## Density of states near the Fermi level and maximum atomic spin moment of films that contain titanium from calculation

The table lists the density of states near the Fermi level and maximum atomic spin moment of 8 films that contain titanium, calculated with LDA in SIESTA 5.4.2. The crystal structures had been relaxed with PBE before these calculations.

```
crystal          crystal structure                    film  DOS within 0.2 eV of the Fermi level (states/eV per atom)  max. spin moment of an atom (μB)
Ti2Nb4C3(10-10)                  –  8 Å, Ti at the surface                                                      0.993                               0.0
TiFe2Mo(110)                P4/mmm                   4.2 Å                                                      0.938                               0.0
TiPtSi2(010)                     –  7 Å, Ti at the surface                                                      0.739                               0.0
TiWCN(11-20)                  P3m1                   8.7 Å                                                      0.689                               0.0
TiRuO4(010)                   Cmmm                  10.0 Å                                                      0.637                               0.6
TiVO4(100)                   I-4m2                   3.8 Å                                                      0.614                               0.5
Ti2CrN3(110)                I4/mmm                   4.2 Å                                                      0.430                               2.5
TiTaO4(010)                   Cmmm                   3.4 Å                                                      0.392                               1.0
```

The density of states near the Fermi level spans from 0.392 states/eV per atom for TiTaO4(010) to 0.993 states/eV per atom for Ti2Nb4C3(10-10). Where the maximum atomic spin moment is larger, the density of states near the Fermi level is usually lower. TiRuO4(010) departs from this trend. Its maximum atomic spin moment is larger than that of TiVO4(100) (0.6 μB against 0.5 μB), yet its density of states near the Fermi level is higher (0.637 states/eV per atom against 0.614 states/eV per atom). Separating the 3 crystals that contain oxygen from the rest gives a mean density of states near the Fermi level of 0.548 states/eV per atom for this group and 0.758 states/eV per atom for the remainder.